### Results for crystals of three elements: volume per atom, density and bulk modulus

This table holds volume per atom, density and bulk modulus for 19 crystals of three elements. The values come from PET-OMat-S calculations run in UPET. Mean atomic masses are listed for reference. They follow from the formula alone.

```
crystal   structure  volume per atom (Å³)  density (g/cm³)  mean atomic mass (u)  bulk modulus (GPa)
Al2BiSb          Pm                 31.82             5.02                    96               43.84
BaCd2As2      P-3m1                 28.46             5.97                   102               42.99
MgHg5S6          Cm                 26.31             6.41                   102               50.54
FeRu5Sn6       C2/m                 19.83             8.89                   106              131.25
ZrPtGe2      Pmn2_1                 18.09             9.90                   108              113.72
TbIrSi2        Immm                 17.95             9.42                   102              138.91
CeGa2Co2     I4/mmm                 16.70             7.90                    79               99.57
NbAl6Co        C2/m                 15.01             4.34                    39              122.21
InCuO2         R-3m                 14.24             6.13                    53              117.66
Fe2NiPd5     I4/mmm                 14.11            10.34                    88              146.77
YInN2            Pm                 13.89             6.93                    58              150.06
HfSnO4         Cmmm                 12.68             7.88                    60              189.19
Al3GaH12       R-3m                 11.93             1.42                    10               31.21
Al3Fe2Ni      P-3m1                 11.77             5.91                    42              171.00
LuAlN2       P4/mmm                 11.42             8.36                    57              192.28
VSiC2        P6_3mc                 11.13             3.85                    26              190.95
Ta2NbN3       P-3m1                 10.99            12.52                    83              316.69
Ta3Si3C5         Cm                 10.82             9.59                    62              220.17
NbVC2          Imma                 10.31             6.76                    42              283.81
```

Of all entries, Ta2NbN3 has the highest bulk modulus (316.69 GPa) and Al3GaH12 the lowest bulk modulus (31.21 GPa). Crystals with a larger volume per atom mostly have a lower bulk modulus. Compare FeRu5Sn6 with Al3GaH12. With 19.83 Å³, FeRu5Sn6 has a larger volume per atom than Al3GaH12 (11.93 Å³), and still its bulk modulus of 131.25 GPa is higher than that of Al3GaH12, which is 31.21 GPa. The volume per atom hardly differs between Al3GaH12 and Al3Fe2Ni, at 11.93 Å³ and 11.77 Å³, while the bulk modulus is 31.21 GPa for Al3GaH12 and 171.00 GPa for Al3Fe2Ni. The 3 crystals that contain niobium have a mean bulk modulus of 240.90 GPa. The others average 126.88 GPa.